The distance to the site's neighbours and change in volume per atom shown below for 18 point defects in crystals that contain gold were calculated with PET-OMat-S, with every run done in UPET 0.3.1.

```
crystal      crystal structure                                            defect  mean distance to neighbours (Å)  change in volume (%)
Be5Au                    F-43m                                            20% Si                             2.24                  18.3
CoCu2AuSn4                P3m1                                            25% In                             2.73                   0.5
CuAu2Sn3                 P-31m                                          8.33% Ga                             2.85                   0.0
Au2Pb              cubic Laves                                          12.5% Bi                             3.39                   0.0
NbAu2                   P6/mmm                                          8.33% Pt                             2.86                  -0.6
AuSn                 NiAs type                                           6.25% Y                             2.96                   1.0
LaAuSn                  P6_3mc  25% Li, +1.2% biaxial strain in the (0001) plane                             3.09                   0.2
Cu2AuSn3                    Cm                                          5.56% Pb                             2.88                   0.5
Zr3HfIn6Au6              I-42m                                          8.33% Sn                             3.10                   0.1
LiAu3               Cu3Au type                                          12.5% Pd                             2.89                   0.5
Co2AuSn                  P-6m2                                            25% Pd                             2.60                  -1.1
AuPtSn2                  P-3m1                        Al-doped, cell of 36 atoms                             2.71                  -1.0
InAu2Sb                   Pmmn                                          12.5% Pb                             3.03                   0.8
Au5Sn                      R32                                             5% Pd                             2.96                  -0.8
Hf2Au                   I4/mmm                                            25% Nb                             3.06                  -2.8
Zr2Au                   I4/mmm                        Cd-doped, cell of 27 atoms                             3.10                   0.7
Rb3AuO2                   R-3c                        Cd-doped, cell of 24 atoms                             2.03                   3.3
Cu8Ag3AuSn4                 Cm                        Pt-doped, cell of 32 atoms                             2.81                  -0.8
```

At the two ends of the change in volume per atom range stand Be5Au with 20% Si, at the top with 18.3 %, and Hf2Au with 25% Nb, at the bottom with -2.8 %. We see no consistent pattern linking change in volume per atom to distance to the site's neighbours among these crystals.